Each row is one of 7 crystals of space group Cm. The columns hold the formation energy, volume per atom, effective electron mass and minimum direct gap. We calculated them in the unnamed plane-wave code with HSE06.

| crystal | formation energy (eV/atom) | volume per atom (Å³) | electron mass (mₑ) | minimum direct gap (eV) |
|---|---|---|---|---|
| ZnAu2SnSe3S | -0.3113 | 25.32 | 0.1 | 0.5 |
| CaCu2SnSe3S | -0.8036 | 25.17 | 0.2 | 1.6 |
| Zn3HgSe4 | -0.7140 | 24.66 | 0.1 | 1.5 |
| ZnInCuSe3 | -0.6760 | 24.32 | 0.1 | 1.0 |
| ScZnCuSe3 | -1.0620 | 24.23 | 0.3 | 2.3 |
| ZnAlCuSe3 | -0.8179 | 22.38 | 0.2 | 1.8 |
| Al5Ga3As4P4 | -0.3594 | 22.20 | 0.2 | 1.1 |

Compare the minimum direct gap with the formation energy. On the whole, a larger minimum direct gap comes with a lower formation energy. Al5Ga3As4P4 and ZnInCuSe3 break the pattern. Al5Ga3As4P4 has the larger minimum direct gap, at 1.1 eV against 1.0 eV. Its formation energy, -0.3594 eV/atom, is higher than the -0.6760 eV/atom of ZnInCuSe3. The highest formation energy belongs to ZnAu2SnSe3S (-0.3113 eV/atom). The lowest formation energy belongs to ScZnCuSe3 (-1.0620 eV/atom). The 4 crystals that contain copper have a mean formation energy of -0.8399 eV/atom. For the others the mean is -0.4616 eV/atom.